**Maximum gap near the Fermi level and defect formation energy of selected point defects in crystals that contain gallium**

Calculated values of maximum gap near the Fermi level and defect formation energy are tabulated for 10 point defects in crystals that contain gallium. The method is r2SCAN and the unnamed program.

```json
[
  {"crystal": "GaBAs2", "crystal structure": "R3m", "defect": "As-on-Ga antisite, cell of 28 atoms", "max. gap near the Fermi level (eV)": 0.368, "defect formation energy (eV)": 2.4},
  {"crystal": "Ga2SbAs", "crystal structure": "P-4m2", "defect": "Sb vacancy, cell of 31 atoms", "max. gap near the Fermi level (eV)": 0.355, "defect formation energy (eV)": 2.7},
  {"crystal": "Ga2Ag2Te3S", "crystal structure": "C2", "defect": "Ag vacancy, cell of 31 atoms", "max. gap near the Fermi level (eV)": 1.081, "defect formation energy (eV)": 0.8},
  {"crystal": "Ga3InO6", "crystal structure": "R3", "defect": "O vacancy (site 2 of 2), cell of 39 atoms", "max. gap near the Fermi level (eV)": 2.144, "defect formation energy (eV)": 4.4},
  {"crystal": "Al5GaP6", "crystal structure": "Cm", "defect": "O interstitial, cell of 49 atoms", "max. gap near the Fermi level (eV)": 1.969, "defect formation energy (eV)": -1.9},
  {"crystal": "Al3Ga3SbAs5", "crystal structure": "P3m1", "defect": "As-on-Sb antisite, cell of 48 atoms", "max. gap near the Fermi level (eV)": 0.536, "defect formation energy (eV)": -0.7},
  {"crystal": "GaCuO2", "crystal structure": "R-3m", "defect": "Cu vacancy, cell of 27 atoms", "max. gap near the Fermi level (eV)": 1.740, "defect formation energy (eV)": 1.2},
  {"crystal": "Ga4P3N", "crystal structure": "P-4m2", "defect": "P-on-N antisite, cell of 32 atoms", "max. gap near the Fermi level (eV)": 0.977, "defect formation energy (eV)": -0.8},
  {"crystal": "AlGaO3", "crystal structure": "Cm", "defect": "Ga vacancy (6-fold site), cell of 29 atoms", "max. gap near the Fermi level (eV)": 3.411, "defect formation energy (eV)": 10.1},
  {"crystal": "Ga2Se3", "crystal structure": "I4_1md", "defect": "Se vacancy (3-fold site), cell of 39 atoms", "max. gap near the Fermi level (eV)": 1.873, "defect formation energy (eV)": 1.2}
]
```

Across this table, the maximum gap near the Fermi level gives no clear guide to the defect formation energy. At 3.411 eV, the maximum gap near the Fermi level of the Ga vacancy in AlGaO3 is the largest in the table. That of the Sb vacancy in Ga2SbAs, 0.355 eV, is the smallest. Averaged over the 3 crystals that contain arsenic, the maximum gap near the Fermi level is 0.420 eV, against 1.885 eV for the rest.